## Mean nearest-neighbour distance and formation energy across crystals of three elements

This screening covered 16 crystals of three elements. Their mean nearest-neighbour distance and formation energy were computed with PET-OMat-S in UPET and are collected in the table.

```
crystal,mean nearest-neighbour distance (Å),formation energy (eV/atom)
SnPb4Se5 (I4/mmm),3.0702,-0.5393
Gd2Pd2Pb (P4/mbm),2.9363,-0.8153
Ca4IBr7 (Cm),2.9312,-2.1247
MgMnBi (half-Heusler),2.8575,0.1641
AlInSi (half-Heusler),2.8115,0.2966
InTl3S4 (I422),2.7996,-0.1824
Si2GeSb4 (P2_1/m),2.6678,0.3347
K2PtCl6 (Fm-3m),2.6104,-1.4074
Ti3MoSi2 (P-3m1),2.5831,-0.5607
SmPtSi3 (I4mm),2.5520,-0.7722
Al6SbAs5 (Cm),2.4957,-0.4053
AlNi2Sb (Pmm2),2.4670,-0.1994
AlBP2 (P1),2.0888,-0.2616
MgCrN2 (P6_3/mmc),2.0301,-0.7486
ZrW3N4 (P3m1),1.9908,-0.3272
ScMoN3 (P4mm),1.9211,-0.7941
```

Si2GeSb4 has the highest formation energy in the set, at 0.3347 eV/atom, while the lowest formation energy belongs to Ca4IBr7, at -2.1247 eV/atom. We see no consistent pattern linking mean nearest-neighbour distance to formation energy among these crystals. Although the mean nearest-neighbour distance of Gd2Pd2Pb (2.9363 Å) is close to that of Ca4IBr7 (2.9312 Å), their formation energy differs clearly, at -0.8153 eV/atom and -2.1247 eV/atom.